This table gives calculated formation energy, density and lattice parameter a for 13 crystals of space group P6/mmm that contain germanium. The method is PET-OMat-S, and the calculations were done in UPET.

| crystal | formation energy (eV/atom) | density (g/cm³) | a (Å) |
|---|---|---|---|
| HfCo6Ge6 | -0.31 | 9.37 | 5.04 |
| LuMn6Ge2Sn4 | -0.24 | 8.75 | 5.33 |
| ZrCo6Ge6 | -0.34 | 8.48 | 5.05 |
| VCo6Ge6 | -0.20 | 8.32 | 5.01 |
| YCo6Ge6 | -0.34 | 8.25 | 5.10 |
| La2Zn3Pd4Ge3 | -0.64 | 8.19 | 5.45 |
| NiGe | -0.23 | 7.60 | 5.00 |
| FeGe | -0.14 | 7.40 | 4.97 |
| MgMn6Ge6 | -0.19 | 7.08 | 5.15 |
| TiGe2 | -0.10 | 6.46 | 4.64 |
| LaGe2 | -0.67 | 6.44 | 4.48 |
| LaYGe4 | -0.58 | 6.24 | 4.45 |
| YGe2 | -0.50 | 5.92 | 4.44 |

At one end of the lattice parameter a column stands La2Zn3Pd4Ge3 with 5.45 Å. At the other end stands YGe2 with 4.44 Å. The density mostly follows the lattice parameter a. A larger lattice parameter a usually comes with a higher density. Not every crystal fits. La2Zn3Pd4Ge3 has the larger lattice parameter a (5.45 Å, against 5.04 Å for HfCo6Ge6) but the lower density (8.19 g/cm³, against 9.37 g/cm³).